## Crystals of four elements compared by densities of states near the Fermi level

This table covers 16 crystals of four elements. Their densities of states near the Fermi level were calculated in FLEUR at the PBE level. Mean atomic mass is set by the formula alone and is not a calculated quantity.

| crystal | structure | mean atomic mass (u) | DOS within 0.2 eV of the Fermi level (states/eV per atom) |
|---|---|---|---|
| Mn2Co4HgGe | R-3m | 77.4 | 0.77 |
| Ti3Co3Si2Ge | P-62m | 49.9 | 0.77 |
| CoPdSeO | R3m | 65.1 | 0.66 |
| Ni4CuPdSn2 | R-3m | 80.3 | 0.60 |
| AlCuWMo | F-43m | 92.6 | 0.56 |
| TaWMoP3 | R3 | 92.3 | 0.50 |
| InAu2BiSb2 | R3m | 160.2 | 0.45 |
| Ta4AlInC2 | P-6m2 | 111.2 | 0.40 |
| ZrHfTi3N5 | Imm2 | 48.3 | 0.38 |
| CoNiSiGe | Pm | 54.6 | 0.36 |
| LaZn2SnAs | P4/nmm | 92.7 | 0.35 |
| RuSnPb2O6 | P4/mmm | 73.0 | 0.34 |
| PtIr2RuSi4 | Pm | 99.1 | 0.33 |
| TiNbAlC | P-3m1 | 44.9 | 0.31 |
| Be3AlBi2P | P-6m2 | 71.9 | 0.24 |
| GaInSbP | P3m1 | 84.3 | 0.16 |

The 4 crystals that contain cobalt have a mean density of states near the Fermi level of 0.64 states/eV per atom, the others 0.39 states/eV per atom. No clear link between mean atomic mass and density of states near the Fermi level appears in these data.